## Computed volume per atom and effective hole mass of crystals that contain indium

Computed values of the volume per atom and effective hole mass are given for 12 crystals that contain indium. We used HSE06 within VASP. Unlike the other columns, the mean atomic mass comes from the formula.

```
crystal	structure	volume per atom (Å³)	mean atomic mass (u)	hole mass (mₑ)
AlInO3	R3c	10.16	38	2.77
Na2InH4IO4	P4/nmm	14.79	30	1.57
Al2InSi3C3N3	P31m	10.99	28	0.69
InAlN2	P3m1	12.86	42	0.56
InAgSO	P2/m	17.78	68	0.52
AlIn2Si3C3N3	P31m	11.74	35	0.49
ZnIn2Se4	P-42m	27.58	87	0.36
GaInP2	P3m1	22.92	62	0.29
AlInAs2	P3m1	25.52	73	0.20
In6SbAsP4	C222	27.50	84	0.13
In4GeP2Te	I-42m	28.97	90	0.11
AlIn6Sb7	R3	34.14	112	0.08
```

In most cases, the crystals with a higher mean atomic mass also have a larger volume per atom. AlInO3 and Na2InH4IO4 run against this trend. AlInO3 has the higher mean atomic mass (38 u against 30 u). Yet its volume per atom is smaller (10.16 Å³ against 14.79 Å³). The volume per atom spans from 10.16 Å³ for AlInO3 to 34.14 Å³ for AlIn6Sb7.